This entry records the mean nearest-neighbour distance and surface energy of 7 films that contain cobalt. The values came from EAM calculations run in LAMMPS 22 Jul 2025.

| crystal | crystal structure | film | mean nearest-neighbour distance (Å) | surface energy (J/m²) |
|---|---|---|---|---|
| Co2Ni2Cu(10-11) | R-3m | 6.4 Å | 2.443 | 2.1 |
| FeCoNi(100) | Imm2 | 3.7 Å | 2.442 | 2.0 |
| FeCo4(110) | I4/mmm | 5.3 Å | 2.482 | 2.0 |
| Fe2Co5(100) | C2/m | 12.2 Å | 2.496 | 2.0 |
| TiFe3Co2(100) | Cmmm | 8.0 Å | 2.472 | 1.7 |
| Co3Au(111) | Cu3Au type | 8.4 Å | 2.554 | 1.6 |
| CoAg(11-20) | R-3m | 4.0 Å | 2.563 | 1.4 |

Co2Ni2Cu(10-11) came out with the highest surface energy (2.1 J/m²), while CoAg(11-20) had the lowest surface energy (1.4 J/m²). In most cases, a crystal with a larger mean nearest-neighbour distance showed a lower surface energy. Against this tendency, the surface energy of Fe2Co5(100) (2.0 J/m²) was higher than that of TiFe3Co2(100) (1.7 J/m²), even though Fe2Co5(100) had the larger mean nearest-neighbour distance (2.496 Å against 2.472 Å).